Results for single layers that contain bromine: mean nearest-neighbour distance, net spin moment per atom and energy above the bulk

For 12 single layers that contain bromine, the table gives the mean nearest-neighbour distance, net spin moment per atom and energy above the bulk as calculated with PBE+D3(BJ). The calculations were run in VASP.

```
crystal	mean nearest-neighbour distance (Å)	net moment per atom (μB)	energy above the bulk (J/m²)
VAsBr	2.511	0.331	0.653
NbVAs2Br2	2.538	0.179	0.566
LaNdBr4	3.139	0.722	0.320
VBrO	2.137	0.667	0.284
V2BrClO2	2.109	0.667	0.277
VBrClO	2.135	0.250	0.267
NiBr2	2.533	0.667	0.253
TiBr3	2.544	0.250	0.252
NiBrCl	2.446	0.667	0.252
TiIrBr6	2.518	0.125	0.235
MgCuBr3Cl	2.490	0.158	0.222
GdYBr6	2.804	0.875	0.176
```

There is no clear connection here between the mean nearest-neighbour distance and the net spin moment per atom.